Crystals of space group Pm: band gaps

Here are calculated band gaps for 11 crystals of space group Pm. The calculations were done with PBE+D3(BJ) in Quantum ESPRESSO. Before these calculations, the structures had been relaxed with PBEsol. The mean atomic mass needs no calculation and follows directly from each formula.

| crystal | mean atomic mass (u) | band gap (eV) |
|---|---|---|
| MgZn2CdS4 | 49.46 | 2.1 |
| MgZnCd2O4 | 47.31 | 0.6 |
| MgZn2CdSe4 | 72.92 | 1.3 |
| Mg8Cd2TeSeS8 | 44.12 | 1.3 |
| KNaH2O2 | 16.02 | 3.0 |
| Cd4AsPCl2 | 78.30 | 0.0 |
| MgZn7O8 | 38.12 | 1.1 |
| In4Ag3Bi | 123.98 | 0.0 |
| Ga3In3As5N | 78.52 | 0.0 |
| MgGaInSnN4 | 47.95 | 0.6 |
| NaTlH2O2 | 43.56 | 2.0 |

Of the entries, 3 contain indium. Their mean band gap is 0.2 eV, while the other crystals come to 1.4 eV. Where the band gap is larger, the mean atomic mass is usually lower. One exception is MgZn2CdS4: its band gap is larger than that of MgZn7O8 (2.1 eV against 1.1 eV), yet its mean atomic mass is higher (49.46 u against 38.12 u). I also found MgZn2CdSe4 and MgZnCd2O4 going against it. With 1.3 eV against 0.6 eV, MgZn2CdSe4 has a larger band gap than MgZnCd2O4, while its mean atomic mass of 72.92 u is higher than that of MgZnCd2O4, which is 47.31 u.

Band gaps calculated with PBE+D3(BJ) are usually smaller than measured ones.